Point defects in crystals that contain cobalt compared by density of states near the Fermi level and maximum atomic spin moment

The table lists density of states near the Fermi level and maximum atomic spin moment for 9 point defects in crystals that contain cobalt. All values were calculated with revPBE in SIESTA. Each crystal structure was first relaxed with PBEsol, then used in these calculations.

```
crystal      crystal structure                                                                        defect  DOS within 0.4 eV of the Fermi level (states/eV per atom)  max. spin moment of an atom (μB)
Al2CoAg                 P4/mmm  Co-on-Ag antisite, −2.4% biaxial strain in the (001) plane, cell of 32 atoms                                                       0.45                               0.5
TiNbCo4                  F-43m                                                    Sn-doped, cell of 24 atoms                                                       1.39                               0.5
Co3Sn2S2                  R-3m                                                   S vacancy, cell of 27 atoms                                                       0.59                               0.7
Cd2Co3Ni3N2               Pmmm                                                                         25% O                                                       0.82                               1.1
TaCo2                 P6_3/mmc                                                                      12.5% Fe                                                       1.31                               1.3
Co                       Fd-3m                                                    Ag-doped, cell of 24 atoms                                                       1.15                               1.8
CoO                       R-3m                                                    Li-doped, cell of 28 atoms                                                       0.85                               2.4
FeCoNi                    I4mm                                                    Pt-doped, cell of 27 atoms                                                       1.00                               2.6
Fe3CoNi4Pd4               Pmm2                                                                      16.7% Mn                                                       0.79                               3.3
```

Knowing the density of states near the Fermi level of a crystal here does not help predict its maximum atomic spin moment. Of the crystals listed, 3 contain nickel. On average their maximum atomic spin moment is 2.3 μB, against 1.2 μB for the rest.